**A survey of volume per atom, density of states near the Fermi level and Fermi velocity in crystals of two elements**

The table summarizes LDA results from SIESTA 5.4.2 for the volume per atom, density of states near the Fermi level and Fermi velocity of 15 crystals of two elements.

```json
[
  {"crystal": "ZrTa (R-3m)", "volume per atom (Å³)": 19.347, "DOS within 0.2 eV of the Fermi level (states/eV per atom)": 1.3, "mean Fermi velocity (×10⁵ m/s)": 5.3},
  {"crystal": "NiRu (R-3m)", "volume per atom (Å³)": 11.769, "DOS within 0.2 eV of the Fermi level (states/eV per atom)": 1.3, "mean Fermi velocity (×10⁵ m/s)": 3.8},
  {"crystal": "Nb3Mo (Fm-3m)", "volume per atom (Å³)": 16.602, "DOS within 0.2 eV of the Fermi level (states/eV per atom)": 1.0, "mean Fermi velocity (×10⁵ m/s)": 6.1},
  {"crystal": "ScGe (rock salt)", "volume per atom (Å³)": 19.718, "DOS within 0.2 eV of the Fermi level (states/eV per atom)": 0.8, "mean Fermi velocity (×10⁵ m/s)": 5.3},
  {"crystal": "ZrIr3 (Cu3Au type)", "volume per atom (Å³)": 14.941, "DOS within 0.2 eV of the Fermi level (states/eV per atom)": 0.7, "mean Fermi velocity (×10⁵ m/s)": 5.4},
  {"crystal": "Cu3Ir (Cmmm)", "volume per atom (Å³)": 12.047, "DOS within 0.2 eV of the Fermi level (states/eV per atom)": 0.5, "mean Fermi velocity (×10⁵ m/s)": 5.2},
  {"crystal": "TiAu (P4/nmm)", "volume per atom (Å³)": 15.946, "DOS within 0.2 eV of the Fermi level (states/eV per atom)": 0.5, "mean Fermi velocity (×10⁵ m/s)": 4.4},
  {"crystal": "Au3Pt (Cu3Au type)", "volume per atom (Å³)": 16.202, "DOS within 0.2 eV of the Fermi level (states/eV per atom)": 0.5, "mean Fermi velocity (×10⁵ m/s)": 6.8},
  {"crystal": "CoSi2 (fluorite)", "volume per atom (Å³)": 12.295, "DOS within 0.2 eV of the Fermi level (states/eV per atom)": 0.3, "mean Fermi velocity (×10⁵ m/s)": 7.7},
  {"crystal": "NbZn3 (Cu3Au type)", "volume per atom (Å³)": 13.900, "DOS within 0.2 eV of the Fermi level (states/eV per atom)": 0.3, "mean Fermi velocity (×10⁵ m/s)": 5.8},
  {"crystal": "Zn3Sb (Cu3Au type)", "volume per atom (Å³)": 16.934, "DOS within 0.2 eV of the Fermi level (states/eV per atom)": 0.3, "mean Fermi velocity (×10⁵ m/s)": 12.8},
  {"crystal": "ZrGe (rock salt)", "volume per atom (Å³)": 19.473, "DOS within 0.2 eV of the Fermi level (states/eV per atom)": 0.2, "mean Fermi velocity (×10⁵ m/s)": 4.8},
  {"crystal": "NbB (Cmcm)", "volume per atom (Å³)": 11.067, "DOS within 0.2 eV of the Fermi level (states/eV per atom)": 0.2, "mean Fermi velocity (×10⁵ m/s)": 6.0},
  {"crystal": "NaIn (Fd-3m)", "volume per atom (Å³)": 23.128, "DOS within 0.2 eV of the Fermi level (states/eV per atom)": 0.2, "mean Fermi velocity (×10⁵ m/s)": 7.6},
  {"crystal": "HfH2 (I4/mmm)", "volume per atom (Å³)": 8.287, "DOS within 0.2 eV of the Fermi level (states/eV per atom)": 0.2, "mean Fermi velocity (×10⁵ m/s)": 5.3}
]
```

Of all entries, NaIn shows the largest volume per atom, 23.128 Å³, and HfH2 the smallest, 8.287 Å³. For these crystals, the volume per atom and the Fermi velocity appear to vary independently of each other. With a volume per atom of 16.602 Å³ for Nb3Mo and 16.934 Å³ for Zn3Sb, the two are almost alike in this respect, but their Fermi velocity is quite different: 6.1 ×10⁵ m/s against 12.8 ×10⁵ m/s.